The table lists mean nearest-neighbour distance and maximum zone-centre phonon frequency without LO shift for 10 crystals of space group C2/m, all calculated at the PET-MAD-S 1.6+D3(BJ) level with UPET 0.3.1.

| crystal | mean nearest-neighbour distance (Å) | max. phonon at Γ, no LO shift (cm⁻¹) |
|---|---|---|
| MgZnCl4 | 2.47 | 328.5 |
| MgC2 | 1.57 | 1916.0 |
| GaTe | 2.54 | 293.6 |
| SrC2 | 1.75 | 1923.6 |
| AgBiCl4 | 2.72 | 245.3 |
| BaC2 | 1.82 | 1907.7 |
| Bi2Sb4Te3Se6 | 2.86 | 199.3 |
| ZrSeS | 2.61 | 307.7 |
| Mg2SnBr6 | 2.71 | 283.0 |
| CaC2 | 1.69 | 1928.6 |

A higher maximum zone-centre phonon frequency without LO shift tends to come with a smaller mean nearest-neighbour distance in this set. Compare SrC2 with MgC2. The maximum zone-centre phonon frequency without LO shift of SrC2 is 1923.6 cm⁻¹, that of MgC2 1916.0 cm⁻¹, and yet the mean nearest-neighbour distance of SrC2 (1.75 Å) is larger than that of MgC2 (1.57 Å). No steady trend in maximum zone-centre phonon frequency without LO shift appears down the group in MgC2 1916.0 cm⁻¹, CaC2 1928.6 cm⁻¹, SrC2 1923.6 cm⁻¹, BaC2 1907.7 cm⁻¹.